### Maximum zone-centre phonon frequency without LO shift, minimum optical phonon frequency and mean nearest-neighbour distance calculated for crystals that contain silicon

The following table contains calculated values of maximum zone-centre phonon frequency without LO shift, minimum optical phonon frequency and mean nearest-neighbour distance for 14 crystals that contain silicon. The calculations were carried out in GPAW with r2SCAN.

| crystal | structure | max. phonon at Γ, no LO shift (cm⁻¹) | min. optical phonon at Γ (cm⁻¹) | mean nearest-neighbour distance (Å) |
|---|---|---|---|---|
| Si4SnC5 | P3m1 | 935 | 107.57 | 1.901 |
| ZrSiS | P4/nmm | 352 | 131.13 | 2.611 |
| MgSiAs2 | P3m1 | 456 | 56.39 | 2.378 |
| CdCu2SiTe4 | I-42m | 352 | 45.22 | 2.593 |
| FeSi | P2_13 | 484 | 228.23 | 2.266 |
| MoSi2 | P6_422 | 418 | 198.70 | 2.559 |
| TaSi | Cmmm | 398 | -96.37 | 2.588 |
| MgSiSb2 | P3m1 | 360 | 31.90 | 2.606 |
| SiGe | Cm | 484 | 97.22 | 2.390 |
| Cu2HgSiTe4 | I-42m | 352 | 36.31 | 2.595 |
| Si3C | P-4m2 | 632 | 204.97 | 2.066 |
| SiGe | P1 | 447 | 102.65 | 2.395 |
| WSi2 | P6_422 | 420 | 160.10 | 2.567 |
| Si3Ge | Pmn2_1 | 498 | 80.16 | 2.364 |

In general, the mean nearest-neighbour distance tends to be smaller where the maximum zone-centre phonon frequency without LO shift is higher. This is a tendency, not a strict rule. The trend does not hold everywhere. Compared with CdCu2SiTe4, MgSiSb2 has a higher maximum zone-centre phonon frequency without LO shift (360 cm⁻¹ against 352 cm⁻¹), but its mean nearest-neighbour distance is larger (2.606 Å against 2.593 Å).

In the table of phonon frequencies, a negative value is used to stand for an imaginary frequency. Such a frequency indicates that the structure is not stable in this form.